Change in volume per atom and distance to the site's neighbours of point defects in crystals that contain germanium: calculated values

The following table covers 7 point defects in crystals that contain germanium. The change in volume per atom and distance to the site's neighbours given there were calculated in VASP with RPBE.

```
crystal     crystal structure                      defect  change in volume (%)  mean distance to neighbours (Å)
Si2GeC                 P6_3mc                    6.25% Ga                   0.7                           2.2053
Si8Ge7C                  Amm2                    14.3% As                  -0.2                           2.4365
SiGe7                   P-43m   P-doped, cell of 32 atoms                   0.9                           2.4941
LaCu2Ge2               I4/mmm                      25% Al                   0.6                           2.5136
CoNiSi2Ge2                R3m  Pd-doped, cell of 24 atoms                   3.4                           2.5365
Si3Ge                    P3m1  Mg-doped, cell of 36 atoms                   1.5                           2.6085
SiGe4                   I-4m2  Bi-doped, cell of 50 atoms                   2.1                           2.7255
```

The largest change in volume per atom belongs to Pd-doped CoNiSi2Ge2 (3.4 %), and the smallest change in volume per atom to Si8Ge7C with 14.3% As (-0.2 %). There is a general tendency for the change in volume per atom to be larger where the distance to the site's neighbours is larger. An exception can be seen in Si8Ge7C with 14.3% As, whose distance to the site's neighbours (2.4365 Å) is larger than that of Si2GeC with 6.25% Ga (2.2053 Å), while its change in volume per atom (-0.2 %) is smaller than that of Si2GeC with 6.25% Ga (0.7 %).